Computed substitution energy and change in volume per atom for point defects in crystals that contain sulfur

The table below lists the substitution energy and change in volume per atom of 13 point defects in crystals that contain sulfur, all calculated with PBE in GPAW.

| crystal | crystal structure | defect | substitution energy (eV) | change in volume (%) |
|---|---|---|---|---|
| HfSnS4 | Imma | Sb-doped, cell of 24 atoms | 1.13 | 12.59 |
| TeS3 | Im-3m | I-doped, cell of 32 atoms | 0.57 | 1.76 |
| Zn6SeS5 | P3m1 | Al-doped, cell of 36 atoms | 0.95 | 1.51 |
| Zn2SeS | P6_3mc | Ga-doped, cell of 32 atoms | 1.35 | 1.49 |
| WSBr | F-43m | Nb-doped, cell of 24 atoms | -1.24 | 1.19 |
| Hf2S | P6_3/mmc | Br-doped, cell of 24 atoms | 2.52 | 1.06 |
| NaYS2 | R-3m | Sr-doped, cell of 28 atoms | -0.78 | 0.60 |
| AlCuS2 | I-42d | Ga-doped, cell of 32 atoms | 0.95 | 0.36 |
| ZnS | wurtzite | P-doped, cell of 36 atoms | 2.40 | 0.12 |
| Cd3SeS2 | P3m1 | Ga-doped, cell of 36 atoms | 0.68 | -0.15 |
| Ge3TeSeS | Cm | Ag-doped, −1.5% biaxial strain in the (11-20) plane, cell of 24 atoms | 0.36 | -0.73 |
| ZrSeS | Imma | Cl-doped, cell of 24 atoms | -0.86 | -0.84 |
| SnPb2S3 | P2_1/m | Ag-doped, cell of 24 atoms | 1.34 | -3.52 |

The highest substitution energy in the table belongs to Br-doped Hf2S (2.52 eV). The lowest substitution energy belongs to Nb-doped WSBr (-1.24 eV). In this table, change in volume per atom and substitution energy show no clear relation to each other.